SevenNet-l3i5 calculations in SevenNet gave the volume per atom and elastic constant C11 listed here for 14 crystals that contain niobium.

```
crystal	structure	volume per atom (Å³)	C11 (GPa)
Nb2S5	I4/mmm	35.400	61.0
Zr2HfNbN4	I-4m2	11.793	486.5
Ti2Ta3NbN6	P-6m2	10.510	522.6
TiNbO4	P-4m2	10.599	274.9
Ta2NbN3	R32	11.004	562.9
NbZn3	Cu3Au type	15.389	163.8
ZrTaNb2N4	P3m1	11.154	516.1
ZrHfNb2O8	P422	11.336	228.9
Li2NbBiS6	R3	20.881	43.7
Ba2NbRuO6	Fm-3m	13.898	276.7
HfNb3O8	P-42m	11.125	320.9
Ta3Nb3AlPt	R3	17.640	251.4
TaNbAg2O6	Fm-3m	12.901	385.5
HfTaNbC3	I4mm	11.758	491.4
```

The elastic constant C11 is highest for Ta2NbN3, at 562.9 GPa, and lowest for Li2NbBiS6, at 43.7 GPa. The elastic constant C11 mostly falls as the volume per atom rises: a larger volume per atom tends to come with a lower elastic constant C11. The trend fails for HfTaNbC3 against TiNbO4. With the larger volume per atom (11.758 Å³ against 10.599 Å³), HfTaNbC3 has the higher elastic constant C11 (491.4 GPa against 274.9 GPa). With volume per atom 10.510 Å³ for Ti2Ta3NbN6 and 10.599 Å³ for TiNbO4, the two are close, yet their elastic constants C11 differ clearly: 522.6 GPa against 274.9 GPa. The 4 crystals that contain nitrogen average 522.0 GPa in elastic constant C11, the others 249.8 GPa.